Calculated Poisson's ratio and estimated Vickers hardness for crystals that contain indium

Using SevenNet 0.13.0 with SevenNet-0+D3(BJ), we calculated the Poisson's ratio and estimated Vickers hardness of 10 crystals that contain indium. The table summarises these values.

\begin{tabular}{lrr}
\hline
crystal & Poisson's ratio & estimated Vickers hardness (GPa) \\
\hline
AlIn6Sb7 (R3) & 0.38 & 1.75 \\
GaIn4Sb3As2 (Cm) & 0.36 & 2.04 \\
In5As4P (R3m) & 0.33 & 3.10 \\
In3As2P (I-4m2) & 0.33 & 3.29 \\
AlIn2AsN2 (Cm) & 0.37 & 3.54 \\
AlIn4P5 (R3m) & 0.32 & 4.15 \\
Al2InP3 (Imm2) & 0.34 & 4.76 \\
AlGa3In2N6 (P3m1) & 0.31 & 11.04 \\
AlGa3In2N6 (P31m) & 0.31 & 11.61 \\
AlGaInN3 (Cc) & 0.30 & 12.52 \\
\hline
\end{tabular}

AlIn6Sb7 has the highest Poisson's ratio of the table, 0.38. At the other end is AlGaInN3, with 0.30. Crystals with a higher estimated Vickers hardness mostly have a lower Poisson's ratio, although this is a tendency rather than a strict rule. Not every pair follows this. Although AlIn2AsN2 has a higher estimated Vickers hardness than In5As4P (3.54 GPa against 3.10 GPa), its Poisson's ratio is higher (0.37 against 0.33). The 4 crystals that contain gallium have a mean Poisson's ratio of 0.32, while the others have a mean of 0.35.